### Calculated formation energy and mean nearest-neighbour distance of crystals that contain sulfur

We calculated the formation energy and mean nearest-neighbour distance of 12 crystals that contain sulfur with r2SCAN+D3(BJ) in the unnamed plane-wave code and give the results in the table.

| crystal | formation energy (eV/atom) | mean nearest-neighbour distance (Å) |
|---|---|---|
| Zr2HfTe2Se2S2 (C2) | -1.481 | 2.6477 |
| C4S3N5 (P-1) | 0.296 | 1.4274 |
| Nb2PdSe2S4 (C2/m) | -0.972 | 2.4253 |
| Zn3CdS4 (Amm2) | -0.912 | 2.3353 |
| PtSn3S8 (P-3m1) | -0.594 | 2.4695 |
| ZrSn2SeS5 (P3m1) | -0.995 | 2.5853 |
| ZrHfTeS3 (Cm) | -1.658 | 2.5982 |
| CuAu2PS4 (I-4) | -0.163 | 2.2067 |
| Zn2SeS (P3m1) | -0.914 | 2.3521 |
| SiTeS (Ima2) | -0.407 | 2.2662 |
| GaInS3 (R3c) | -0.771 | 2.4074 |
| Re2W2Se7S (Pm) | -0.432 | 2.4720 |

No crystal here has a formation energy above that of C4S3N5, which is 0.296 eV/atom, and none has one below that of ZrHfTeS3, which is -1.658 eV/atom. The mean nearest-neighbour distance and the formation energy tend to run against each other. A larger mean nearest-neighbour distance usually comes with a lower formation energy. Compare Re2W2Se7S and Zn2SeS: the mean nearest-neighbour distance is 2.4720 Å for Re2W2Se7S and 2.3521 Å for Zn2SeS, while the formation energy is -0.432 eV/atom and -0.914 eV/atom. So here the larger mean nearest-neighbour distance goes with the higher formation energy. A further case is PtSn3S8 compared with Zn3CdS4. Although PtSn3S8 has the larger mean nearest-neighbour distance of the two, at 2.4695 Å against 2.3353 Å, it shows the higher formation energy, -0.594 eV/atom against -0.912 eV/atom.